The 11 films with (100) faces in the table are listed with their ionisation energy, band gap and electron affinity. These were obtained from calculations with r2SCAN in VASP. The structures used here are those relaxed with PBEsol.

```
crystal,crystal structure,film,ionisation energy (eV),band gap (eV),electron affinity (eV)
AlGa2P2N(100),Imm2,7.2 Å,5.3,0.80,4.48
SiGe(100),Iba2,"6.8 Å, H-capped",4.4,0.80,3.58
NaBiS2(100),Fdd2,9.9 Å,4.9,1.06,3.81
ZnSiO3(100),C2/m,17.6 Å,6.5,1.99,4.56
BaAl2Te4(100),I422,16.9 Å,5.6,2.07,3.56
ZnCd4Se2S3(100),Imm2,8.2 Å,6.2,2.14,4.04
Zn2GeSn2O8(100),C2/m,10.4 Å,7.6,2.42,5.13
TiO2(100),P4_2/mnm,9.2 Å,8.1,2.77,5.31
SiO2(100),P4_12_12,10.1 Å,8.1,3.09,4.99
BaIF(100),P4/nmm,6.9 Å,5.0,3.93,1.10
SrZrO3(100),Pnma,11.6 Å,6.1,4.14,1.99
```

In most cases, a crystal whose electron affinity is larger also has a higher ionisation energy. Compare NaBiS2(100) with SrZrO3(100): the electron affinity is 3.81 eV and 1.99 eV, so NaBiS2(100) has the larger electron affinity. The ionisation energy of NaBiS2(100) (4.9 eV) is nevertheless lower than that of SrZrO3(100) (6.1 eV). The largest electron affinity belongs to TiO2(100) (5.31 eV), the smallest electron affinity to BaIF(100) (1.10 eV).